**Elastic constant C13, volume per atom and Debye temperature across crystals of three elements**

This screening covered 10 crystals of three elements. Their elastic constant C13, volume per atom and Debye temperature were computed with PBEsol in VASP 6.6.1 and are collected in the table.

| crystal | C13 (GPa) | volume per atom (Å³) | elastic Debye temperature (K) |
|---|---|---|---|
| ZrTaGe2 (P4/mmm) | 38.47 | 18.56 | 320 |
| ScAlO3 (R3m) | 148.53 | 10.36 | 766 |
| AlCuAg2 (P3m1) | 84.35 | 15.03 | 287 |
| BaAl2Te4 (I422) | 16.22 | 33.98 | 184 |
| Cs2Ge2O3 (R-3m) | 5.01 | 23.22 | 245 |
| RbAgS (P4/nmm) | 21.69 | 24.50 | 195 |
| SrAg2Se2 (P-3m1) | 39.48 | 23.75 | 190 |
| NaFeAs (P4/nmm) | 29.94 | 17.06 | 338 |
| Ta2WMo3 (P4/mmm) | 171.43 | 16.09 | 373 |
| LaGa3Rh (I4mm) | 85.98 | 19.29 | 248 |

On the whole, the larger the volume per atom, the lower the elastic constant C13. Compare RbAgS and Cs2Ge2O3. The volume per atom of RbAgS (24.50 Å³) is larger than that of Cs2Ge2O3 (23.22 Å³), but the elastic constant C13 of RbAgS (21.69 GPa) is higher than that of Cs2Ge2O3 (5.01 GPa).

The tendency fails for SrAg2Se2 and NaFeAs as well. Although SrAg2Se2 is the one with the larger volume per atom, at 23.75 Å³ versus 17.06 Å³, its elastic constant C13 of 39.48 GPa is higher than the 29.94 GPa of NaFeAs. The highest elastic constant C13 in the table, 171.43 GPa, is found for Ta2WMo3. At the other end, Cs2Ge2O3 has the lowest elastic constant C13, 5.01 GPa.